**Results for crystals that contain indium: formation energy and bulk modulus**

I computed the formation energy and bulk modulus of 7 crystals that contain indium at the PBE level with VASP 6.6.1, and the table below summarizes the values.

```json
[
  {"crystal": "In6Sb2AsP3 (P31m)", "formation energy (eV/atom)": -0.149, "bulk modulus (GPa)": 47.5},
  {"crystal": "AlIn2Sb3 (P3m1)", "formation energy (eV/atom)": -0.123, "bulk modulus (GPa)": 40.4},
  {"crystal": "YInN2 (P4/mmm)", "formation energy (eV/atom)": -0.684, "bulk modulus (GPa)": 151.0},
  {"crystal": "AlIn4SbP4 (Cm)", "formation energy (eV/atom)": -0.239, "bulk modulus (GPa)": 55.2},
  {"crystal": "Ga2In3P5 (I-4m2)", "formation energy (eV/atom)": -0.284, "bulk modulus (GPa)": 65.6},
  {"crystal": "In5AsP4 (I-4m2)", "formation energy (eV/atom)": -0.231, "bulk modulus (GPa)": 57.0},
  {"crystal": "Ga3InAs4 (P3m1)", "formation energy (eV/atom)": -0.289, "bulk modulus (GPa)": 56.0}
]
```

AlIn2Sb3 has the highest formation energy in the table, at −0.123 eV/atom, while the lowest formation energy, −0.684 eV/atom, belongs to YInN2. In general, the formation energy is lower where the bulk modulus is higher, though not in every case. The tendency does not hold for Ga2In3P5 and Ga3InAs4. The bulk modulus of Ga2In3P5 is higher (65.6 GPa, against 56.0 GPa for Ga3InAs4). Its formation energy is higher (−0.284 eV/atom, against −0.289 eV/atom). Averaged over the 3 crystals that contain antimony, the formation energy is −0.170 eV/atom. For the remaining crystals, the mean is −0.372 eV/atom.